# Crystals that contain germanium: formation energies

Below are the formation energies of 15 crystals that contain germanium. They were calculated with LDA. The program was VASP. The formula of each crystal gives its mean atomic mass. No calculation is involved in that value.

```
crystal         structure  formation energy (eV/atom)  mean atomic mass (u)
Si3Ge3N8               Pm                      -0.901                 29.59
Si2GeC             Pmn2_1                       0.147                 35.20
Mg8SiGe3            Pm-3m                      -0.279                 36.70
In2SiGeO7              Cm                      -2.301                 40.21
Si4Ge2SnC3            R3m                       0.346                 41.23
Si6GeSn             P-42m                       0.081                 44.98
Si3Ge2Sn2C3           R3m                       0.330                 50.30
Ge3C               P6_3mc                       0.566                 57.48
LiInGe       half-Heusler                      -0.294                 64.80
NiGeAs       half-Heusler                      -0.180                 68.75
In2GeS                R3m                      -0.178                 83.58
Ge3Sn               Fm-3m                       0.251                 84.15
GeSnTeS            P4/mmm                      -0.149                 87.75
GeBi2Te3Se           Imm2                      -0.084                136.05
GeSn2Pb2             Imm2                       0.194                144.89
```

No crystal in the table has a formation energy above that of Ge3C, which is 0.566 eV/atom. None has a formation energy below that of In2SiGeO7, which is -2.301 eV/atom. The mean atomic mass does not follow the formation energy in any clear way here. 3 crystals in the table contain indium. Their mean formation energy is -0.924 eV/atom. The mean for the other crystals is 0.027 eV/atom.

Whether each of these crystals can be made is not shown by these calculations. Some have so far existed only on paper.